Below are the band gap, ionisation energy and electron affinity of 7 sheets that contain bromine. All values were calculated with r2SCAN+rVV10 using VASP. All geometries come from an earlier relaxation with rev-vdW-DF2.

```
crystal,form,band gap (eV),ionisation energy (eV),electron affinity (eV)
PbBr2,3 layers,3.02,7.22,4.20
PbBrF,2 layers,3.20,7.41,4.21
Ge2BrN,2 layers,1.02,5.41,4.40
Sn2AsBr,2 layers,0.55,5.26,4.71
CrBrO,2 layers,1.20,5.97,4.78
CrBr3,single layer,2.17,6.97,4.80
Ni2BrCl3,single layer,1.95,6.93,4.98
```

The ionisation energy is highest for PbBrF and lowest for Sn2AsBr, with values of 7.41 eV and 5.26 eV. If we rank the crystals by ionisation energy, we get the same list as when ranking them by band gap, without a single swap.